The table lists the volume per atom and minimum direct gap of 17 crystals that contain nitrogen, calculated with PBE in Quantum ESPRESSO 7.5. The mean atomic mass needs no calculation of the crystal. The formula gives it.

| crystal | volume per atom (Å³) | minimum direct gap (eV) | mean atomic mass (u) |
|---|---|---|---|
| Sc4GaN5 (R3m) | 14.043 | 2.40 | 31.96 |
| Y2GaBN4 (Cm) | 16.408 | 0.61 | 39.30 |
| KTiCuN2 (P-4m2) | 16.137 | 1.28 | 35.70 |
| Sc2GaN3 (I4/mmm) | 11.011 | 0.54 | 33.61 |
| GeSnN2 (R3m) | 18.060 | 1.53 | 54.84 |
| BN (wurtzite) | 5.967 | 8.24 | 12.41 |
| Sc4GaN5 (R-3m) | 11.141 | 1.37 | 31.96 |
| Al7InP4N4 (Cm) | 15.639 | 0.38 | 30.23 |
| GaBPN (P3m1) | 12.020 | 0.44 | 31.38 |
| Si3N4 (Fd-3m) | 8.442 | 3.41 | 20.04 |
| Ca2NF (R-3m) | 15.763 | 2.00 | 28.29 |
| GaIn2BN4 (Cm) | 12.362 | 0.39 | 45.78 |
| YSc2In2N5 (R-3m) | 12.715 | 1.83 | 47.85 |
| La2ZrS2N2 (P-6m2) | 20.753 | 0.38 | 65.88 |
| ScAlN2 (P4/mmm) | 10.182 | 0.75 | 24.99 |
| Sc5AlN6 (P31m) | 12.963 | 0.77 | 27.98 |
| ScAlN2O8 (C2) | 11.066 | 3.93 | 19.00 |

Where the mean atomic mass is higher, the volume per atom tends to be larger as well. An exception: Sc2GaN3 has a higher mean atomic mass than Sc5AlN6 (33.61 u against 27.98 u), and still its volume per atom of 11.011 Å³ is smaller than that of Sc5AlN6, 12.963 Å³. At 20.753 Å³, the volume per atom of La2ZrS2N2 is the largest. At 5.967 Å³, that of BN is the smallest.